Here we list formation energy and volume per atom for 15 crystals that contain erbium. The calculations used PBE and were run in VASP. The mean atomic mass is given by the formula of each crystal. It is not a result of the calculations.

| crystal | mean atomic mass (u) | formation energy (eV/atom) | volume per atom (Å³) |
|---|---|---|---|
| Er2Co17B3 (R-3m) | 62.2 | -0.08 | 11.79 |
| ErFe9Si4 (I4/mcm) | 55.9 | -0.39 | 12.21 |
| Er3Ni13B2 (P6/mmm) | 71.5 | -0.45 | 12.61 |
| Er2Mn7P4 (Pmn2_1) | 64.8 | -0.71 | 13.80 |
| Er4Ni6RhP6 (Im-3m) | 77.1 | -0.96 | 14.49 |
| ErMn6Ge6 (P6/mmm) | 71.7 | -0.31 | 14.49 |
| Er6Al16Ni7 (Fm-3m) | 63.7 | -0.58 | 16.30 |
| La2ErMn6Si6 (I4/mmm) | 62.9 | -0.56 | 16.58 |
| ErGaNi (Pnma) | 98.6 | -0.66 | 17.59 |
| ErMn4Fe2Sn6 (Cmm2) | 93.2 | -0.11 | 17.74 |
| ErNiGe3 (Cmmm) | 88.8 | -0.55 | 18.01 |
| ErCoSn (Pnma) | 115.0 | -0.49 | 19.99 |
| Er4TmNi2Sn (I4/mcm) | 134.3 | -0.47 | 23.75 |
| Er2Fe2GeSe8 (Cmc2_1) | 88.5 | -1.03 | 23.76 |
| Er12V2In3 (I4/mmm) | 144.3 | -0.11 | 27.31 |

The table shows a trend. Where the volume per atom is larger, the mean atomic mass is mostly higher. La2ErMn6Si6 is an exception. Its volume per atom is larger than that of Er3Ni13B2 (16.58 Å³ against 12.61 Å³). Yet its mean atomic mass is lower: 62.9 u against 71.5 u. Er2Fe2GeSe8 and ErGaNi also break the trend. Volume per atom: 23.76 Å³ for Er2Fe2GeSe8, 17.59 Å³ for ErGaNi. Mean atomic mass: 88.5 u for Er2Fe2GeSe8, 98.6 u for ErGaNi. So Er2Fe2GeSe8 has the larger volume per atom but the lower mean atomic mass. The volume per atom is largest for Er12V2In3 and smallest for Er2Co17B3. The values are 27.31 Å³ and 11.79 Å³. Er4TmNi2Sn and Er2Fe2GeSe8 are close in volume per atom, with 23.75 Å³ and 23.76 Å³. Still, their values of mean atomic mass are far apart, 134.3 u and 88.5 u.

Whether a crystal can be made is not shown by these calculations. Some entries are known only in theory.